Calculations with SevenNet-l3i5 in SevenNet supplied the mean nearest-neighbour distance and maximum zone-centre phonon frequency without LO shift shown here for 17 crystals of space group R3m.

```
crystal      mean nearest-neighbour distance (Å)  max. phonon at Γ, no LO shift (cm⁻¹)
AlInBi2                                    2.850                                   174
CuSbSe2                                    2.509                                   181
ZnCdSe2                                    2.541                                   194
CrAgTe2                                    2.754                                   197
GaPd5Pb                                    2.634                                   197
Cs2SnI3Cl3                                 2.948                                   266
AlNiRhIr                                   2.494                                   364
CdHgO2                                     2.245                                   407
MgOsP2                                     2.299                                   479
HfTi3TaN5                                  2.160                                   550
TiWC                                       2.106                                   552
Mg2ZnGeO4                                  2.162                                   573
ZnSnN2                                     2.071                                   609
CoPtSeO                                    2.101                                   613
Hf2Sn2Pb3C3                                2.414                                   617
TaCrCN                                     2.064                                   744
ZrSi7C8                                    1.914                                   870
```

ZrSi7C8 has the highest maximum zone-centre phonon frequency without LO shift in the table, at 870 cm⁻¹, and AlInBi2 the lowest, at 174 cm⁻¹. In general, a higher maximum zone-centre phonon frequency without LO shift goes with a smaller mean nearest-neighbour distance in this table.

For Cs2SnI3Cl3 (maximum zone-centre phonon frequency without LO shift 266 cm⁻¹, mean nearest-neighbour distance 2.948 Å) and CuSbSe2 (maximum zone-centre phonon frequency without LO shift 181 cm⁻¹, mean nearest-neighbour distance 2.509 Å), the tendency fails: the higher maximum zone-centre phonon frequency without LO shift belongs to Cs2SnI3Cl3, yet its mean nearest-neighbour distance is larger. Crystals that contain carbon, 4 in all, reach a mean maximum zone-centre phonon frequency without LO shift of 696 cm⁻¹. The remaining ones come to 370 cm⁻¹.

Some of these crystals exist only on paper. Calculations of this kind cannot show whether all of them can be made.